The following 12 crystals that contain gold were calculated with PBE in the unnamed plane-wave code. The table gives their density and volume per atom. Mean atomic masses are taken from the chemical formulas, not from the calculations.

```
crystal	mean atomic mass (u)	density (g/cm³)	volume per atom (Å³)
Au9HgSn2 (C2)	184.23	15.813	19.346
MgAu3 (P6_3/mmc)	153.80	14.355	17.791
In3Au2Pd (R3m)	140.80	10.154	23.026
Y3ScAu4 (Im-3m)	137.44	10.117	22.559
LiAu2Sb2 (I4/mmm)	128.88	8.314	25.740
YAuGe (P6_3mc)	119.50	9.346	21.232
CuAg2AuSn2 (P-3m1)	118.95	10.039	19.675
Mn2Au (I4/mmm)	102.28	11.071	15.341
Ti3Au (Cu3Au type)	85.14	8.367	16.898
Zn6Ni5Au (Pmmm)	73.56	9.572	12.761
TlAuSnF6 (P3m1)	70.45	6.693	17.479
Li4AgAuF10 (Amm2)	32.66	3.618	14.991
```

There is a positive tendency: where the mean atomic mass is higher, the volume per atom is usually larger. The tendency does not hold for Au9HgSn2 and LiAu2Sb2. Although Au9HgSn2 has a higher mean atomic mass (184.23 u against 128.88 u), its volume per atom is smaller (19.346 Å³ against 25.740 Å³).

MgAu3 and YAuGe also run against the tendency. The mean atomic mass of MgAu3 is higher, at 153.80 u compared with 119.50 u, but its volume per atom, 17.791 Å³, is smaller than that of YAuGe (21.232 Å³). Of the crystals in the table, LiAu2Sb2 has the largest volume per atom, at 25.740 Å³, and Zn6Ni5Au has the smallest volume per atom, at 12.761 Å³.